## Computed volume per atom and formation energy for crystals of four elements

For 12 crystals of four elements, we calculated the volume per atom and formation energy. The calculations used LDA and were carried out in CP2K. The calculations did not produce the mean atomic mass. It follows from the formula of each crystal.

```
crystal      structure  mean atomic mass (u)  volume per atom (Å³)  formation energy (eV/atom)
In4AsPN2         P-42m                    74                  20.2                       -0.03
GeBi2Te2Se2       Imm2                   129                  30.0                       -0.08
GaInSbAs           R3m                    95                  27.7                       -0.11
Ga2In4Sb3P3         C2                    88                  26.9                       -0.17
Zn2Si2Te3S3       C2/m                    67                  21.0                       -0.30
GaTlSeS           P3m1                    96                  24.6                       -0.38
Cd5HgTeSe5        P3m1                   107                  28.6                       -0.43
Al4Ga4P7N           Cm                    39                  18.6                       -0.51
Al2InP2N          P3m1                    41                  18.1                       -0.54
TiSn3Se4S4         R3m                    71                  23.1                       -0.58
Mg4SbBr2N        I-4m2                    49                  20.7                       -0.80
Y3Sc2AlN6         P2/m                    39                  12.0                       -2.01
```

The volume per atom is largest for GeBi2Te2Se2 (30.0 Å³) and smallest for Y3Sc2AlN6 (12.0 Å³). There is a clear tendency here. The mean atomic mass is usually higher when the volume per atom is larger. The tendency does not hold for Zn2Si2Te3S3 and In4AsPN2. Of the two, Zn2Si2Te3S3 has the larger volume per atom, at 21.0 Å³ compared with 20.2 Å³. But its mean atomic mass of 67 u is lower than the 74 u of In4AsPN2.